Minimum direct gap, electron affinity, ionisation energy and surface energy computed for films with (11-20) faces

Values of minimum direct gap, electron affinity, ionisation energy and surface energy for 15 films with (11-20) faces follow. They were calculated with PBEsol in Quantum ESPRESSO 7.5.

| crystal | crystal structure | film | minimum direct gap (eV) | electron affinity (eV) | ionisation energy (eV) | surface energy (J/m²) |
|---|---|---|---|---|---|---|
| GaAgO2(11-20) | P3m1 | 7.8 Å | 0.9 | 5.25 | 6.08 | -0.050 |
| AlInS3(11-20) | R3c | 9.4 Å | 1.4 | 4.82 | 6.18 | 0.540 |
| Al5AsP2N2(11-20) | R3m | 5.4 Å | 0.5 | 4.66 | 5.19 | 0.727 |
| Al2InP3(11-20) | P3m1 | 7.9 Å | 1.5 | 4.29 | 5.61 | 0.831 |
| Cd5Te2SeS2(11-20) | R3m | 8.7 Å | 1.4 | 4.19 | 5.54 | 0.257 |
| In5As2P3(11-20) | R3m | 8.4 Å | 1.1 | 4.01 | 5.09 | 0.603 |
| MgZnPI(11-20) | P3m1 | 8.5 Å | 1.7 | 4.01 | 5.59 | 0.299 |
| In2TeC(11-20) | R3m | 3.9 Å | 1.3 | 3.93 | 5.04 | 0.481 |
| Al3GaInP5(11-20) | R3m | 3.9 Å | 2.1 | 3.82 | 5.83 | 0.712 |
| AlGaCu2O4(11-20) | P-3m1 | 5.8 Å | 1.0 | 3.81 | 4.84 | 1.159 |
| Pb5Te2S3(11-20) | R-3m | 8.6 Å | 1.1 | 3.63 | 4.64 | 0.324 |
| HgCdTe2(11-20) | R3m | 4.6 Å | 1.6 | 3.58 | 5.17 | 0.188 |
| SrAl2Si2(11-20) | P-3m1 | 4.2 Å | 0.9 | 3.42 | 4.10 | 0.890 |
| Ba2SO(11-20) | R-3m | 6.2 Å | 1.7 | 2.00 | 3.61 | 0.682 |
| CsRbH2(11-20) | R-3m | 10.7 Å | 2.1 | 1.06 | 2.97 | 0.246 |

- Crystals with a higher ionisation energy mostly have a larger electron affinity.
- Compared with Al5AsP2N2(11-20), Al3GaInP5(11-20) has the higher ionisation energy (5.83 eV against 5.19 eV), yet its electron affinity of 3.82 eV is smaller than the 4.66 eV of Al5AsP2N2(11-20).
- The tendency fails for HgCdTe2(11-20) and In2TeC(11-20) too: although the ionisation energy of HgCdTe2(11-20) (5.17 eV) is higher than that of In2TeC(11-20) (5.04 eV), its electron affinity (3.58 eV) is smaller than that of In2TeC(11-20) (3.93 eV).